Calculations with PBE+D3(BJ) in Quantum ESPRESSO gave the band gaps of 9 crystals that contain phosphorus, which are listed in the table. The geometries came from an earlier relaxation with PBEsol. The mean atomic mass in the table was not a calculated result but followed from the formula.

| crystal | structure | mean atomic mass (u) | band gap (eV) |
|---|---|---|---|
| Ba6SbPN2 | P4/mmm | 100 | 0.0 |
| ZnPbAsP | P3m1 | 95 | 0.0 |
| SrCaPI | Pmm2 | 71 | 0.8 |
| Sr6SbPN2 | P4/mmm | 71 | 0.3 |
| Ca3AsP | Pmm2 | 45 | 1.2 |
| Ca6SbPN2 | P4/mmm | 42 | 0.5 |
| Ca6AsPN2 | P4/mmm | 37 | 0.7 |
| Mg6SbPN2 | P4/mmm | 33 | 1.2 |
| Na3PS4 | P-42_1c | 29 | 2.2 |

The series Mg6SbPN2 1.2 eV, Ca6SbPN2 0.5 eV, Sr6SbPN2 0.3 eV, Ba6SbPN2 0.0 eV differed in one element only, taken down a group, and the band gap dropped at each step. The mean atomic mass mostly fell as the band gap rose across the table. Against this, SrCaPI had a larger band gap than Ca6SbPN2 (0.8 eV and 0.5 eV), while its mean atomic mass was higher (71 u and 42 u).